We calculated densities for 16 crystals of space group Cm that contain oxygen with MACE-MPA-0, using MACE, and put the results in the table below. The mean atomic mass is fixed by the formula alone and isn't an output of the calculations.

```
crystal      mean atomic mass (u)  density (g/cm³)
La3LuO6                        69            7.218
BaSrHfTiO6                     55            6.692
ScIn3O6                        49            6.027
LaYO3                          55            5.910
LuAl2GaO6                      39            5.852
HfNbSiGeO8                     42            5.822
BaSr3Cu4O8                     49            5.280
Zn4Se3O                        64            5.258
MgCdO2                         42            4.854
MgCo5O6                        35            4.647
Sc3InO6                        35            4.524
LaY3Si6N8O6                    33            4.415
Ba3SrBr4O2                     85            4.401
Al2SiSnO7                      28            4.091
YAl3O6                         27            3.890
SiGeO4                         27            2.365
```

- In most cases, a crystal with a higher density also has a higher mean atomic mass.
- It doesn't hold for LuAl2GaO6 compared with Ba3SrBr4O2. Its density is higher (5.852 g/cm³ against 4.401 g/cm³), yet its mean atomic mass, at 39 u, is lower than that of Ba3SrBr4O2, at 85 u.
- So Ba3SrBr4O2 has the heavier atoms and still the lower density. The reason is space: its atoms take up 32.1 Å³ each, against 11.2 Å³ for LuAl2GaO6.
- The 4 crystals that contain silicon have a mean density of 4.173 g/cm³, the rest 5.379 g/cm³.